### Band gap and mean nearest-neighbour distance across a set of crystals of space group P-3m1

Here we look at 6 crystals of space group P-3m1. For each one, the band gap and mean nearest-neighbour distance were computed with LAK, using VASP 6.6.1, and the results are collected in the table.

| crystal | band gap (eV) | mean nearest-neighbour distance (Å) |
|---|---|---|
| YAl2Ge2 | 0.0 | 2.64 |
| Al3Cu2 | 0.0 | 2.48 |
| CaCd2As2 | 1.0 | 2.83 |
| K3NaTe2O8 | 3.3 | 2.03 |
| K3NaSe2O8 | 4.6 | 1.91 |
| K3NaS2O8 | 6.4 | 1.79 |

- In K3NaS2O8 6.4 eV, K3NaSe2O8 4.6 eV, K3NaTe2O8 3.3 eV, a single element is replaced by the next one down its group each time, and the band gap goes down with each replacement.
- A crystal with a larger mean nearest-neighbour distance will, more often than not, have a smaller band gap.
- Not every pair follows this rule. CaCd2As2 has a larger mean nearest-neighbour distance than Al3Cu2 (2.83 Å against 2.48 Å), yet its band gap is larger: 1.0 eV against 0.0 eV.
- The 3 crystals that contain potassium have a mean band gap of 4.8 eV. For the others the mean is 0.3 eV.